The volume per atom, density and formation energy of crystals that contain silicon

The table below lists the volume per atom, density and formation energy of 17 crystals that contain silicon, all calculated with MACE-MPA-0+D3(BJ) in MACE 0.3.16.

| crystal | volume per atom (Å³) | density (g/cm³) | formation energy (eV/atom) |
|---|---|---|---|
| SnSiO4 (F-43m) | 22.781 | 2.561 | −2.1101 |
| SiO2 (I-42d) | 14.843 | 2.241 | −2.9886 |
| SnSiO4 (Imm2) | 20.509 | 2.845 | −2.1767 |
| HfSiC2 (P6_3mc) | 13.164 | 7.272 | 0.0605 |
| Ti3SiO8 (Immm) | 9.759 | 4.249 | −3.1052 |
| ZrSiO4 (I4_1/amd) | 11.181 | 4.537 | −3.3428 |
| SiGeN2O (P2_1) | 12.866 | 3.736 | −1.2477 |
| TiSi2O6 (C2) | 14.402 | 2.563 | −3.0252 |
| ZrSiO4 (Pmmm) | 10.661 | 4.758 | −2.9243 |
| SiGeS4 (Pccm) | 24.595 | 2.576 | −0.5560 |
| ZrSiO4 (Pmc2_1) | 17.634 | 2.877 | −3.1144 |
| TiSi8SnC10 (Pm) | 11.070 | 3.835 | −0.1420 |
| MgSiO3 (R-3c) | 10.591 | 3.148 | −2.7567 |
| Zr2HfSiO8 (I-4) | 10.846 | 6.597 | −3.4749 |
| Zr3Hf3Si2O16 (F222) | 10.651 | 7.284 | −3.4983 |
| SiGeO4 (P2) | 13.214 | 3.450 | −2.4054 |
| ZrHfTiSiO8 (I-4) | 10.408 | 6.297 | −3.3871 |

The volume per atom is largest for SiGeS4 (24.595 Å³) and smallest for Ti3SiO8 (9.759 Å³). On the whole, the density falls as the volume per atom rises.

The trend does not hold for HfSiC2 and MgSiO3. Although the volume per atom of HfSiC2 is larger (13.164 Å³ versus 10.591 Å³), its density (7.272 g/cm³) is higher than that of MgSiO3 (3.148 g/cm³). What makes HfSiC2 denser than MgSiO3, even with its larger volume per atom, is the mass of its atoms: 57.6 u on average, against 20.1 u. The mean volume per atom is 18.120 Å³ among the 3 entries that contain tin and 13.201 Å³ among those that do not. MgSiO3 and ZrHfTiSiO8 have almost the same volume per atom (10.591 Å³ and 10.408 Å³) but a clearly different density: 3.148 g/cm³ against 6.297 g/cm³.